For this exercise I calculated the Debye temperature, elastic constant C13 and bulk modulus of 9 crystals of space group I-4m2 with PET-MAD-S 1.6, running UPET, and collected the results in the table below.

| crystal | elastic Debye temperature (K) | C13 (GPa) | bulk modulus (GPa) |
|---|---|---|---|
| TiSi4C5 | 898 | 136.08 | 201.0 |
| LiIn2BiSe2 | 183 | 25.96 | 34.1 |
| Ga3SbAs2 | 298 | 40.80 | 58.2 |
| InSi2SbO8 | 641 | 139.10 | 203.9 |
| Cd5TeSe4 | 180 | 39.17 | 45.3 |
| In2CuBiSe2 | 187 | 40.60 | 49.0 |
| Zn3Te2Se | 243 | 39.14 | 50.3 |
| Ga2CuPS2 | 368 | 60.18 | 76.8 |
| In2CuSbS2 | 226 | 47.72 | 57.2 |

The elastic constant C13 ranges from 25.96 GPa for LiIn2BiSe2 up to 139.10 GPa for InSi2SbO8. On the whole, elastic constant C13 rises with bulk modulus in this table, though not in every case. Not every pair fits. The elastic constant C13 of Ga3SbAs2 is lower than that of In2CuSbS2 (40.80 GPa against 47.72 GPa), although the bulk modulus of Ga3SbAs2 is higher (58.2 GPa against 57.2 GPa). A mean elastic constant C13 of 36.22 GPa holds for the 4 crystals that contain selenium, and one of 84.78 GPa for all others. Calculations of this kind do not tell us whether all of these crystals can be made, and some of them exist only on paper.